Density of states near the Fermi level, lattice parameter a and formation energy for a set of crystals of space group P2_1/m

Below are 7 crystals of space group P2_1/m with their density of states near the Fermi level, lattice parameter a and formation energy. Each value was calculated in SIESTA 5.4.2 with PW91.

| crystal | DOS within 0.2 eV of the Fermi level (states/eV per atom) | a (Å) | formation energy (eV/atom) |
|---|---|---|---|
| ZrHfCoP | 0.772 | 5.235 | -0.931 |
| ZrHfNiP | 0.725 | 5.241 | -0.988 |
| ZrHfCuP | 0.665 | 5.281 | -0.811 |
| NiIrGe2 | 0.314 | 5.363 | -0.261 |
| ZrHfPtP | 0.484 | 5.425 | -1.150 |
| ZrHfPdP | 0.706 | 5.453 | -0.955 |
| PtIrSi2 | 0.142 | 5.501 | -0.698 |

The table shows a trend. Where the lattice parameter a is larger, the density of states near the Fermi level is mostly lower. ZrHfPdP is an exception. Its lattice parameter a is larger than that of NiIrGe2 (5.453 Å against 5.363 Å). Yet its density of states near the Fermi level is higher: 0.706 states/eV per atom against 0.314 states/eV per atom.